Calculated values of distance to the site's neighbours, change in volume per atom and density of states near the Fermi level are given for 6 point defects in crystals that contain oxygen. All calculations were carried out in the unnamed plane-wave code at the HSE06 level.

```json
[
  {"crystal": "Ca2CuO3", "crystal structure": "Immm", "defect": "In-doped, cell of 30 atoms", "mean distance to neighbours (Å)": 2.036, "change in volume (%)": 3.49, "DOS within 0.4 eV of the Fermi level (states/eV per atom)": 0.111},
  {"crystal": "La2BiO2", "crystal structure": "I4/mmm", "defect": "S-doped, cell of 25 atoms", "mean distance to neighbours (Å)": 2.639, "change in volume (%)": 3.75, "DOS within 0.4 eV of the Fermi level (states/eV per atom)": 0.151},
  {"crystal": "Ba6NO3F2", "crystal structure": "C2/m", "defect": "Cs-doped, cell of 36 atoms", "mean distance to neighbours (Å)": 3.036, "change in volume (%)": 1.55, "DOS within 0.4 eV of the Fermi level (states/eV per atom)": 0.153},
  {"crystal": "BaNb4O6", "crystal structure": "P4/mmm", "defect": "Ta-doped, cell of 33 atoms", "mean distance to neighbours (Å)": 2.065, "change in volume (%)": 0.00, "DOS within 0.4 eV of the Fermi level (states/eV per atom)": 0.159},
  {"crystal": "BaRuO3", "crystal structure": "P6_3mc", "defect": "16.7% F", "mean distance to neighbours (Å)": 2.166, "change in volume (%)": 0.44, "DOS within 0.4 eV of the Fermi level (states/eV per atom)": 0.222},
  {"crystal": "RuO2", "crystal structure": "rutile", "defect": "6.25% Cd", "mean distance to neighbours (Å)": 2.160, "change in volume (%)": 1.80, "DOS within 0.4 eV of the Fermi level (states/eV per atom)": 0.280}
]
```

At the upper end of the range of distance to the site's neighbours lies Cs-doped Ba6NO3F2 with 3.036 Å. At the lower end lies In-doped Ca2CuO3 with 2.036 Å. No clear relation between the change in volume per atom and the distance to the site's neighbours is seen in this table.